Computed change in volume per atom and distance to the site's neighbours for point defects in crystals that contain phosphorus

Calculated values of the change in volume per atom and distance to the site's neighbours are reported here for 8 point defects in crystals that contain phosphorus. All calculations used PET-MAD-S 1.6+D3(BJ) as implemented in UPET 0.3.1.

```
crystal     crystal structure                      defect  change in volume (%)  mean distance to neighbours (Å)
In2AsP                    R3m  Ru-doped, cell of 28 atoms                  −1.9                             2.33
Al3Ga3InP7                 Cm                    11.1% Ge                   0.0                             2.34
Al2SbP                   P3m1   S-doped, cell of 36 atoms                   0.2                             2.52
In3CuP2Te2              P-4m2   S-doped, cell of 32 atoms                   0.4                             2.65
WMoP2Cl2                 P3m1  Se-doped, cell of 24 atoms                   0.9                             2.51
Au2P3                    C2/m                    8.33% As                   1.4                             2.35
In6As5P                  C222  Sn-doped, cell of 24 atoms                   1.9                             2.73
InP               zinc blende  Sn-doped, cell of 32 atoms                   2.1                             2.70
```

Of all entries, the distance to the site's neighbours is largest for Sn-doped In6As5P, at 2.73 Å, and smallest for Ru-doped In2AsP, at 2.33 Å. As a rule, though not without exception, the crystals with a larger change in volume per atom also show a larger distance to the site's neighbours. The tendency does not hold for Au2P3 with 8.33% As and S-doped Al2SbP. Although Au2P3 with 8.33% As has a larger change in volume per atom (1.4 %, against 0.2 % for S-doped Al2SbP), its distance to the site's neighbours of 2.35 Å is smaller than the 2.52 Å of S-doped Al2SbP.